I ran PBEsol calculations in VASP for 8 crystals of space group I4mm, and the table gives the resulting mean nearest-neighbour distance and formation energy.

```
crystal       mean nearest-neighbour distance (Å)  formation energy (eV/atom)
KLaTiO4                                     2.102                     −3.0245
HfRuWN3                                     2.027                     −0.5040
Nb3MoCN2                                    2.118                     −0.8031
Ba3VRhO7                                    2.131                     −2.3562
Hf2VCN2                                     2.129                     −1.3605
Rb2SnI5Cl                                   3.016                     −1.1341
NaLaTiO4                                    2.057                     −3.0539
Cs2InAgBr5Cl                                2.881                     −1.3140
```

At the upper end of the formation energy values is HfRuWN3 with −0.5040 eV/atom. At the lower end is NaLaTiO4 with −3.0539 eV/atom. I see no clear relation between the formation energy and the mean nearest-neighbour distance in this table. For the 3 crystals that contain oxygen, the formation energy averages −2.8115 eV/atom. The remaining crystals average −1.0231 eV/atom.